This table contains formation energy, density and mean nearest-neighbour distance of 20 crystals that contain tungsten, computed at the optB88-vdW level with CP2K.

```
crystal,structure,formation energy (eV/atom),density (g/cm³),mean nearest-neighbour distance (Å)
TiVW2C2,Pm,-0.449,11.159,2.083
WMoS4,Pmma,-1.059,6.107,2.425
NbWMo2S8,P-6m2,-1.145,5.406,2.439
HfWMo2Se3S5,Pm,-1.013,6.503,2.474
TaWSeS3,P3m1,-1.049,7.570,2.474
NbW3Se3S5,P3m1,-0.892,7.250,2.489
Hf3WSe3S5,Pm,-1.277,6.991,2.540
NbWSe3S,P3m1,-0.790,7.047,2.552
V2W2Si5Ge3,Pm,-0.026,8.023,2.588
W2Mo2Si5Ge3,Pm,-0.034,8.689,2.615
W2MoSi5Ge,Cm,-0.106,8.816,2.617
WMoSi3Ge,Cm,-0.081,8.421,2.620
WSi,CsCl type,0.322,12.194,2.656
NbWSi3Ge,Pm,-0.139,8.027,2.658
V3WTe7Se,Pm,-0.295,7.075,2.691
AgW,Cmmm,0.676,14.336,2.697
W3Mo4,R-3m,0.378,13.557,2.710
WGe2,I4/mmm,0.233,11.497,2.711
WMo3Te7S,Pm,-0.191,7.339,2.722
WMo3Te7Se,Pm,-0.205,7.453,2.762
```

Of the listed crystals, AgW has the highest density, at 14.336 g/cm³, and NbWMo2S8 the lowest, at 5.406 g/cm³. In general, the density is higher where the formation energy is higher. One exception is given by V2W2Si5Ge3 and TiVW2C2, with values of formation energy of −0.026 eV/atom and −0.449 eV/atom and values of density of 8.023 g/cm³ and 11.159 g/cm³. Here the crystal with the higher formation energy, V2W2Si5Ge3, has the lower density.